Below you'll find electron affinity, effective electron mass and ionisation energy for 8 sheets that contain selenium. These are calculated values (r2SCAN, run in VASP). The crystal structures were relaxed beforehand with a different method, PBE.

| crystal | electron affinity (eV) | electron mass (mₑ) | ionisation energy (eV) |
|---|---|---|---|
| PbSe | 3.1 | 0.14 | 4.681 |
| MnSb2Te2Se2 | 4.4 | 0.12 | 5.206 |
| BiSbTe2Se | 4.5 | 0.11 | 5.371 |
| Sb2Se3 | 4.4 | 0.15 | 5.383 |
| MnBi2Te2Se2 | 4.5 | 0.13 | 5.543 |
| In2SeS | 3.7 | 0.23 | 5.834 |
| La2MnTe2Se2 | 4.8 | 0.62 | 6.349 |
| HfSnSeS3 | 6.2 | 0.32 | 6.772 |

Broadly, the crystals with a larger effective electron mass are the ones with a higher ionisation energy, though there are exceptions. PbSe and BiSbTe2Se go against it. The effective electron mass of PbSe is larger than that of BiSbTe2Se (0.14 mₑ and 0.11 mₑ), but the ionisation energy of PbSe is lower: 4.681 eV compared with 5.371 eV. HfSnSeS3 has the highest ionisation energy in the table (6.772 eV), and PbSe has the lowest ionisation energy (4.681 eV).